The table covers 16 crystals of space group F222. Its columns give the Young's modulus, bulk modulus, maximum zone-centre phonon frequency without LO shift and volume per atom. Every value comes from a calculation with MACE-MPA-0 in MACE 0.3.16.

| crystal | Young's modulus (GPa) | bulk modulus (GPa) | max. phonon at Γ, no LO shift (cm⁻¹) | volume per atom (Å³) |
|---|---|---|---|---|
| SrYCo4C4 | 164.0 | 183 | 684.1 | 11.57 |
| VMoSi4 | 381.0 | 217 | 425.4 | 13.03 |
| VWSi4 | 400.6 | 245 | 412.3 | 13.08 |
| TiVSi4 | 259.9 | 155 | 410.8 | 13.22 |
| TiWSi4 | 353.0 | 215 | 391.1 | 13.68 |
| ScVSi4 | 221.6 | 141 | 408.8 | 14.24 |
| TiNbSi4 | 299.5 | 183 | 383.3 | 14.50 |
| HfWSi4 | 278.6 | 187 | 342.6 | 14.77 |
| HfMoSi4 | 266.6 | 186 | 340.8 | 14.88 |
| ZrWSi4 | 267.5 | 175 | 374.7 | 14.93 |
| ZrMoSi4 | 260.4 | 179 | 369.4 | 15.03 |
| HfTiSi4 | 235.7 | 154 | 334.2 | 15.15 |
| TiNbSi2Ge2 | 285.6 | 172 | 347.0 | 15.30 |
| ScVGe4 | 181.5 | 119 | 297.6 | 16.23 |
| TiNbGe4 | 253.9 | 156 | 278.1 | 16.25 |
| Si3GeSn2 | 48.0 | 71 | 294.4 | 20.28 |

The volume per atom tends to fall as the maximum zone-centre phonon frequency without LO shift rises. It is mostly smaller where the maximum zone-centre phonon frequency without LO shift is higher. ZrWSi4 is an exception. Its maximum zone-centre phonon frequency without LO shift is higher than that of HfWSi4, 374.7 cm⁻¹ against 342.6 cm⁻¹. Yet its volume per atom is larger, 14.93 Å³ against 14.77 Å³. Down the group, the volume per atom shows no steady trend: TiWSi4 13.68 Å³, ZrWSi4 14.93 Å³, HfWSi4 14.77 Å³.